Calculated outward shift of the neighbours, defect formation energy and maximum shift of a host atom of point defects in crystals that contain germanium

Using MACE-MPA-0 in MACE 0.3.16, outward shift of the neighbours, defect formation energy and maximum shift of a host atom were calculated for 14 point defects in crystals that contain germanium, and the table gives the results.

| crystal | crystal structure | defect | mean outward shift of neighbours (Å) | defect formation energy (eV) | max. shift of a host atom (Å) |
|---|---|---|---|---|---|
| Si5Ge | Cmc2_1 | Si-on-Ge antisite, cell of 36 atoms | -0.03 | -0.165 | 0.04 |
| SiGe2Sn | Pmn2_1 | Ge-on-Si antisite, cell of 32 atoms | 0.06 | -0.132 | 0.06 |
| Si2Ge3Sn | P3m1 | Si-on-Ge antisite (next to 1 Si and 3 Sn), cell of 24 atoms | -0.04 | 0.048 | 0.07 |
| SiGeO4 | Cmmm | Ge-on-Si antisite, cell of 24 atoms | 0.07 | 3.033 | 0.09 |
| WSiGe | I4mm | W vacancy, cell of 26 atoms | 0.00 | 1.887 | 0.09 |
| GeSiC2 | P3m1 | C vacancy (next to 4 Ge), cell of 31 atoms | -0.10 | 1.342 | 0.10 |
| Mg2SiGeO6 | R3 | Si-on-Ge antisite, cell of 40 atoms | -0.09 | -2.767 | 0.11 |
| Mn2Al2GaGe | P4mm | Ga vacancy, cell of 23 atoms | -0.04 | 1.993 | 0.14 |
| Si2GeN4 | P2_1/m | Si vacancy (site 1 of 2), cell of 27 atoms | 0.05 | 11.478 | 0.21 |
| Ge5C | P-62m | C-on-Ge antisite (next to 1 C), cell of 36 atoms | -0.35 | 2.606 | 0.38 |
| Si3Ge5 | P3m1 | Ge vacancy (site 2 of 5), cell of 31 atoms | -0.25 | 2.524 | 0.45 |
| SiGe2Pb3C6 | P31m | C-on-Ge antisite, cell of 36 atoms | -0.34 | 3.321 | 0.45 |
| GeSb2Te4 | – | Te vacancy (next to 3 Ge and 3 Sb), sheet, cell of 27 atoms | -0.19 | 1.304 | 0.60 |
| Si4Ge3Sn | Pmm2 | Sn vacancy, cell of 31 atoms | -0.39 | 2.066 | 0.61 |

With 0.07 Å, the Ge-on-Si antisite in SiGeO4 has the largest outward shift of the neighbours in the table, while the Sn vacancy in Si4Ge3Sn has the smallest, -0.39 Å. The outward shift of the neighbours and the maximum shift of a host atom tend to move in opposite directions: a crystal whose outward shift of the neighbours is larger usually has a smaller maximum shift of a host atom. The Ge-on-Si antisite in SiGeO4 runs against this: its outward shift of the neighbours is larger than that of the Si-on-Ge antisite in Si5Ge (0.07 Å against -0.03 Å), yet its maximum shift of a host atom, 0.09 Å, is larger than the 0.04 Å of the Si-on-Ge antisite in Si5Ge. A mean outward shift of the neighbours of -0.26 Å belongs to the 3 crystals that contain carbon. For the remaining crystals it is -0.08 Å.